**Computed elastic constant C44 and maximum zone-centre phonon frequency without LO shift across crystals that contain thorium**

The table lists the elastic constant C44 and maximum zone-centre phonon frequency without LO shift of 9 crystals that contain thorium, calculated with PBEsol in the unnamed code.

| crystal | structure | C44 (GPa) | max. phonon at Γ, no LO shift (cm⁻¹) |
|---|---|---|---|
| ThMn2Ge2 | I4/mmm | 95.3 | 289.5 |
| ThB12 | Fm-3m | 239.2 | 970.3 |
| ThZn2 | P6/mmm | 42.5 | 195.1 |
| ThNi2Si2 | I4/mmm | 85.4 | 371.4 |
| ThAl8Ni4 | I4/mmm | 74.8 | 381.4 |
| Th3Pb2 | P4/mbm | 49.7 | 141.7 |
| ThSbSe | P4/nmm | 38.3 | 174.9 |
| ThSb2 | P4/nmm | 23.0 | 145.1 |
| ThRu2 | cubic Laves | 22.0 | 253.8 |

Of the crystals listed, ThB12 has the highest maximum zone-centre phonon frequency without LO shift (970.3 cm⁻¹) and Th3Pb2 the lowest maximum zone-centre phonon frequency without LO shift (141.7 cm⁻¹). Where the elastic constant C44 is higher, the maximum zone-centre phonon frequency without LO shift is usually higher as well. The tendency does not hold for Th3Pb2 and ThRu2. The elastic constant C44 of Th3Pb2 is higher, 49.7 GPa against 22.0 GPa, but its maximum zone-centre phonon frequency without LO shift, 141.7 cm⁻¹, is lower than that of ThRu2, 253.8 cm⁻¹. The tendency also fails for ThMn2Ge2 relative to ThAl8Ni4. With a higher elastic constant C44 of 95.3 GPa compared with 74.8 GPa, ThMn2Ge2 nevertheless shows a lower maximum zone-centre phonon frequency without LO shift, 289.5 cm⁻¹ against 381.4 cm⁻¹.